## Computed band gaps for crystals that contain caesium

For 7 crystals that contain caesium, we calculate the band gaps with LDA (VWN), running the calculations in FLEUR MaX-R8.1, and collect the results in the table below. All calculations start from crystal structures that PBE has already relaxed. Unlike the other columns, the mean atomic mass needs no calculation beyond the formula itself.

| crystal | structure | band gap (eV) | mean atomic mass (u) |
|---|---|---|---|
| Cs2InAuI6 | P4/mmm | 0.00 | 133.90 |
| CsI | CsCl type | 3.33 | 129.91 |
| CsBr | CsCl type | 3.86 | 106.41 |
| CsCdBr3 | P6_3/mmc | 2.60 | 97.01 |
| CsCl | CsCl type | 4.62 | 84.18 |
| CsSrCl3 | Cmcm | 4.81 | 65.38 |
| Cs2LiLaCl6 | Fm-3m | 4.41 | 62.44 |

Sort the crystals by band gap, and their mean atomic masses mostly run the other way. With a band gap of 3.33 eV, CsI outranks CsCdBr3 at 2.60 eV. Its mean atomic mass, however, comes out higher: 129.91 u for CsI against 97.01 u for CsCdBr3. The mean band gap reaches 4.61 eV in the 3 crystals that contain chlorine and 2.45 eV in the remaining crystals.